Density of states near the Fermi level, change in volume per atom and distance to the site's neighbours of point defects in crystals that contain molybdenum: calculated values

For 11 point defects in crystals that contain molybdenum, the density of states near the Fermi level, change in volume per atom and distance to the site's neighbours were calculated with r2SCAN, using VASP 6.6.1. The results are collected in the following table.

```
crystal   crystal structure                                         defect  DOS within 0.4 eV of the Fermi level (states/eV per atom)  change in volume (%)  mean distance to neighbours (Å)
Ti4Al3Mo                 Cm  25% Nb, −3% biaxial strain in the (100) plane                                                      0.810                  0.53                            2.938
Mo3Sb7                Im-3m                                        8.33% W                                                      0.812                  0.00                            2.848
WMoSi4               P2_1/m                                       12.5% Bi                                                      0.225                  9.35                            2.813
Al5Mo                P6_322                                       12.5% Mn                                                      0.208                 -0.86                            2.734
MoP2                 Cmc2_1                                         25% Ag                                                      0.303                  6.03                            2.729
Mo2C                   Pbcn                                         25% Si                                                      0.602                  8.79                            2.366
ZrMoN2                  P-6                                       11.1% Pb                                                      0.252                  1.44                            2.357
W3Mo5N8                P3m1                                        4.17% O                                                      0.389                  0.19                            2.239
TiMoN2                P-3m1                      O-doped, cell of 36 atoms                                                      0.331                  0.07                            2.204
W2MoN3                P-62c                      V-doped, cell of 36 atoms                                                      0.524                 -0.85                            2.171
MoSiC2                P-4m2                                        6.25% B                                                      0.565                  0.80                            2.070
```

The density of states near the Fermi level and the change in volume per atom did not show any clear connection here. Of all the crystals listed, Mo3Sb7 with 8.33% W had the highest density of states near the Fermi level and Al5Mo with 12.5% Mn the lowest.